**On the distance to the site's neighbours, change in volume per atom and maximum gap near the Fermi level of point defects in crystals that contain tin**

Using VASP 6.6.1 with PBE+D3(BJ), we computed distance to the site's neighbours, change in volume per atom and maximum gap near the Fermi level for 17 point defects in crystals that contain tin. The values follow.

```json
[
  {"crystal": "GeSn4Se5S5", "crystal structure": "P3m1", "defect": "6.67% Cl", "mean distance to neighbours (Å)": 2.78, "change in volume (%)": 0.777, "max. gap near the Fermi level (eV)": 0.20},
  {"crystal": "HfSn2S6", "crystal structure": "C2/m", "defect": "As-doped, cell of 27 atoms", "mean distance to neighbours (Å)": 2.70, "change in volume (%)": -1.611, "max. gap near the Fermi level (eV)": 0.23},
  {"crystal": "SnSe2", "crystal structure": "CdI2 type", "defect": "I-doped, cell of 27 atoms", "mean distance to neighbours (Å)": 3.04, "change in volume (%)": 2.020, "max. gap near the Fermi level (eV)": 0.24},
  {"crystal": "Sn5Se9S", "crystal structure": "P3m1", "defect": "Cl-doped, cell of 45 atoms", "mean distance to neighbours (Å)": 2.81, "change in volume (%)": 0.362, "max. gap near the Fermi level (eV)": 0.28},
  {"crystal": "Sn5Se3S7", "crystal structure": "P3m1", "defect": "4.76% As", "mean distance to neighbours (Å)": 2.70, "change in volume (%)": -1.078, "max. gap near the Fermi level (eV)": 0.29},
  {"crystal": "HfSn4Se3S7", "crystal structure": "Cm", "defect": "As-doped, cell of 30 atoms", "mean distance to neighbours (Å)": 2.73, "change in volume (%)": -0.547, "max. gap near the Fermi level (eV)": 0.31},
  {"crystal": "ZrSnSeS3", "crystal structure": "P3m1", "defect": "P-doped, cell of 24 atoms", "mean distance to neighbours (Å)": 2.58, "change in volume (%)": -0.096, "max. gap near the Fermi level (eV)": 0.36},
  {"crystal": "SnSeS", "crystal structure": "P2_1/m", "defect": "25% Al", "mean distance to neighbours (Å)": 2.53, "change in volume (%)": -6.809, "max. gap near the Fermi level (eV)": 0.41},
  {"crystal": "Sn4Se5S3", "crystal structure": "Cm", "defect": "Br-doped, cell of 24 atoms", "mean distance to neighbours (Å)": 2.90, "change in volume (%)": 2.430, "max. gap near the Fermi level (eV)": 0.42},
  {"crystal": "ZnSn2O3", "crystal structure": "P2_1/m", "defect": "Au-doped, cell of 24 atoms", "mean distance to neighbours (Å)": 2.57, "change in volume (%)": -3.991, "max. gap near the Fermi level (eV)": 0.45},
  {"crystal": "PtSnS4", "crystal structure": "P2/m", "defect": "Al-doped, cell of 24 atoms", "mean distance to neighbours (Å)": 2.43, "change in volume (%)": -4.952, "max. gap near the Fermi level (eV)": 0.46},
  {"crystal": "SnO", "crystal structure": "Pmn2_1", "defect": "25% Bi", "mean distance to neighbours (Å)": 2.29, "change in volume (%)": -4.775, "max. gap near the Fermi level (eV)": 0.54},
  {"crystal": "HfSnS4", "crystal structure": "P3m1", "defect": "P-doped, cell of 24 atoms", "mean distance to neighbours (Å)": 2.57, "change in volume (%)": -1.591, "max. gap near the Fermi level (eV)": 0.58},
  {"crystal": "ZrSnS4", "crystal structure": "P-3m1", "defect": "Cl-doped, cell of 36 atoms", "mean distance to neighbours (Å)": 2.75, "change in volume (%)": 0.743, "max. gap near the Fermi level (eV)": 0.62},
  {"crystal": "SnS2", "crystal structure": "CdI2 type", "defect": "11.1% Ga, +1.6% biaxial strain in the (0001) plane", "mean distance to neighbours (Å)": 2.52, "change in volume (%)": -3.800, "max. gap near the Fermi level (eV)": 0.82},
  {"crystal": "SnP2O6", "crystal structure": "R3", "defect": "12.5% Si", "mean distance to neighbours (Å)": 1.61, "change in volume (%)": -0.627, "max. gap near the Fermi level (eV)": 0.82},
  {"crystal": "Si5SnC6", "crystal structure": "R3", "defect": "20% In", "mean distance to neighbours (Å)": 2.16, "change in volume (%)": 8.853, "max. gap near the Fermi level (eV)": 2.09}
]
```

Values of distance to the site's neighbours run from 1.61 Å (SnP2O6 with 12.5% Si) up to 3.04 Å (I-doped SnSe2). Broadly, a crystal with a larger distance to the site's neighbours has a smaller maximum gap near the Fermi level.

Compared with SnSeS with 25% Al, Cl-doped ZrSnS4 has a larger distance to the site's neighbours (2.75 Å, 2.53 Å) and still a larger maximum gap near the Fermi level (0.62 eV, 0.41 eV). Br-doped Sn4Se5S3 is another exception: its distance to the site's neighbours is larger than that of As-doped HfSn2S6 (2.90 Å against 2.70 Å), yet its maximum gap near the Fermi level is larger (0.42 eV against 0.23 eV). Averaged over the 3 crystals that contain oxygen, the distance to the site's neighbours is 2.16 Å. For the rest it is 2.66 Å.